The table below lists the calculated maximum zone-centre phonon frequency without LO shift, volume per atom and minimum optical phonon frequency of 13 crystals that contain magnesium. All values were obtained with PBEsol+D3 in SIESTA 5.4.2.

```
crystal             max. phonon at Γ, no LO shift (cm⁻¹)  volume per atom (Å³)  min. optical phonon at Γ (cm⁻¹)
Mg2HgTe2Se (I-4m2)                                283.97                30.928                               18
Mg2TeSe (Pmn2_1)                                  309.82                29.188                               43
Mg3Te2S (I-4m2)                                   329.16                28.763                               46
Mg2AlCuSe4 (I-42m)                                361.49                23.477                               54
CaMg2Bi2 (P-3m1)                                  236.89                29.090                               61
MgSn3O4 (Amm2)                                    560.53                16.885                               76
MgZnCl4 (P2/m)                                    356.95                20.780                               93
MgZnCl4 (C2/m)                                    343.42                20.684                               98
SrMgSe2 (R-3m)                                    264.26                24.456                              122
MgZnO2 (R-3m)                                     634.18                 9.391                              126
MgGeN2 (P3m1)                                     814.05                12.070                              145
MgO2 (Pa-3)                                       896.78                 9.480                              210
MgGeN2 (R-3m)                                     672.68                 9.508                              221
```

Among these crystals, Mg2HgTe2Se has the largest volume per atom at 30.928 Å³, while MgZnO2 has the smallest at 9.391 Å³. As a rule, though not without exceptions, a larger volume per atom goes along with a lower maximum zone-centre phonon frequency without LO shift in this set. The trend does not hold for Mg2HgTe2Se and CaMg2Bi2. Although the volume per atom of Mg2HgTe2Se, 30.928 Å³, is larger than that of CaMg2Bi2, 29.090 Å³, its maximum zone-centre phonon frequency without LO shift is higher, at 283.97 cm⁻¹ against 236.89 cm⁻¹. The mean volume per atom is 29.626 Å³ among the 3 crystals that contain tellurium and 17.582 Å³ among the rest.